Calculations with SIESTA at the PBEsol level supply the band gap, mean nearest-neighbour distance and formation energy of the 9 crystals of 5 elements assembled in the table.

| crystal | structure | band gap (eV) | mean nearest-neighbour distance (Å) | formation energy (eV/atom) |
|---|---|---|---|---|
| Mg2ZnCd2Hg3Te8 | Cm | 0.59 | 2.7633 | -0.3645 |
| ZrTiTaNiSi4 | Pm | 0.00 | 2.4157 | -0.5764 |
| Cd2Hg2Te2SeS | Pmm2 | 0.00 | 2.6528 | -0.3143 |
| ScAl4Ga2InP8 | Pm | 1.04 | 2.3925 | -0.4989 |
| MgZnCdSnO4 | Pmmm | 0.00 | 2.3157 | -1.4584 |
| CsRbInAgF6 | F-43m | 1.59 | 2.3337 | -2.5573 |
| MnFeBiSbO6 | R3 | 0.00 | 2.0111 | -1.4115 |
| ScZr3HfAlN2 | P3m1 | 0.00 | 2.4558 | -1.1950 |
| Ba4Zn2Bi2AsP | Cm | 0.46 | 2.8986 | -0.8573 |

The data suggest that the formation energy is generally higher in crystals whose mean nearest-neighbour distance is larger. One pair that goes against it is CsRbInAgF6 and MnFeBiSbO6. Although CsRbInAgF6 has the larger mean nearest-neighbour distance, 2.3337 Å compared with 2.0111 Å, its formation energy of -2.5573 eV/atom is lower than the -1.4115 eV/atom of MnFeBiSbO6. The comparison of ScZr3HfAlN2 with ScAl4Ga2InP8 also breaks the pattern: with 2.4558 Å against 2.3925 Å, ScZr3HfAlN2 has the larger mean nearest-neighbour distance of the two, while its formation energy (-1.1950 eV/atom) is lower than that of ScAl4Ga2InP8 (-0.4989 eV/atom). At one end of the range of formation energies stands Cd2Hg2Te2SeS with -0.3143 eV/atom, at the other CsRbInAgF6 with -2.5573 eV/atom.